### A table of surface energy and mean nearest-neighbour distance for films with (10-10) faces

We start with 7 films with (10-10) faces. Their surface energy and mean nearest-neighbour distance were calculated with EAM in LAMMPS, and the table shows the results.

```json
[
  {"crystal": "CoPt(10-10)", "crystal structure": "R-3m", "film": "3.8 Å", "surface energy (J/m²)": 2.715, "mean nearest-neighbour distance (Å)": 2.53},
  {"crystal": "FeNi(10-10)", "crystal structure": "R-3m", "film": "4.3 Å", "surface energy (J/m²)": 1.786, "mean nearest-neighbour distance (Å)": 2.41},
  {"crystal": "Zr(10-10)", "crystal structure": "hcp", "film": "13.8 Å", "surface energy (J/m²)": 1.541, "mean nearest-neighbour distance (Å)": 3.15},
  {"crystal": "NiAu(10-10)", "crystal structure": "R-3m", "film": "5.7 Å", "surface energy (J/m²)": 1.327, "mean nearest-neighbour distance (Å)": 2.56},
  {"crystal": "Al(10-10)", "crystal structure": "P6_3/mmc", "film": "9.9 Å", "surface energy (J/m²)": 0.960, "mean nearest-neighbour distance (Å)": 2.80},
  {"crystal": "Mg5Pb(10-10)", "crystal structure": "P-62m", "film": "19.3 Å", "surface energy (J/m²)": 0.452, "mean nearest-neighbour distance (Å)": 3.20},
  {"crystal": "Mg(10-10)", "crystal structure": "hcp", "film": "5.5 Å", "surface energy (J/m²)": 0.379, "mean nearest-neighbour distance (Å)": 3.10}
]
```

The surface energy ranges from 0.379 J/m² for Mg(10-10) up to 2.715 J/m² for CoPt(10-10). Crystals with a larger mean nearest-neighbour distance tend to have a lower surface energy, although the trend is not strict. Not every pair follows this pattern. Compare Zr(10-10) and Al(10-10): Zr(10-10) has the larger mean nearest-neighbour distance, 3.15 Å to 2.80 Å, and still its surface energy, 1.541 J/m², is higher than the 0.960 J/m² of Al(10-10). CoPt(10-10) and NiAu(10-10) have nearly the same mean nearest-neighbour distance, 2.53 Å and 2.56 Å, but clearly different values of surface energy: 2.715 J/m² and 1.327 J/m².